### Calculated density, formation energy and mean nearest-neighbour distance for crystals that contain copper

The table lists the density, formation energy and mean nearest-neighbour distance of 9 crystals that contain copper, calculated with r2SCAN in GPAW. The mean atomic mass is fixed by the formula and does not depend on the calculations.

| crystal | density (g/cm³) | formation energy (eV/atom) | mean nearest-neighbour distance (Å) | mean atomic mass (u) |
|---|---|---|---|---|
| InCuAg2 (P3m1) | 9.35 | 0.125 | 2.746 | 98.5 |
| Zr2Cu (I4/mmm) | 7.06 | −0.142 | 2.853 | 82.0 |
| TiCu6W (Pmm2) | 10.05 | 0.147 | 2.531 | 76.6 |
| BaCuSb (P6_3/mmc) | 6.08 | −0.838 | 2.964 | 107.5 |
| CsCuCl2 (P4/nmm) | 4.02 | −1.403 | 2.645 | 66.8 |
| CuAu2Bi (Heusler) | 14.13 | 0.239 | 2.941 | 166.6 |
| Al4Cu4Te3SeS4 (P1) | 4.49 | −0.704 | 2.374 | 59.5 |
| AlCu (P-1) | 5.46 | −0.238 | 2.452 | 45.3 |
| CuAg (P4/mmm) | 9.81 | 0.116 | 2.720 | 85.7 |

On the whole, the mean atomic mass rises with the mean nearest-neighbour distance. Compare Zr2Cu with InCuAg2: the mean nearest-neighbour distance is 2.853 Å against 2.746 Å, so larger for Zr2Cu, while the mean atomic mass of Zr2Cu is lower, 82.0 u against 98.5 u. With mean nearest-neighbour distance values of 2.964 Å and 2.941 Å, BaCuSb and CuAu2Bi are nearly matched, while their mean atomic mass values of 107.5 u and 166.6 u are not. The mean nearest-neighbour distance of BaCuSb is the largest in the table, at 2.964 Å, and that of Al4Cu4Te3SeS4 the smallest, at 2.374 Å.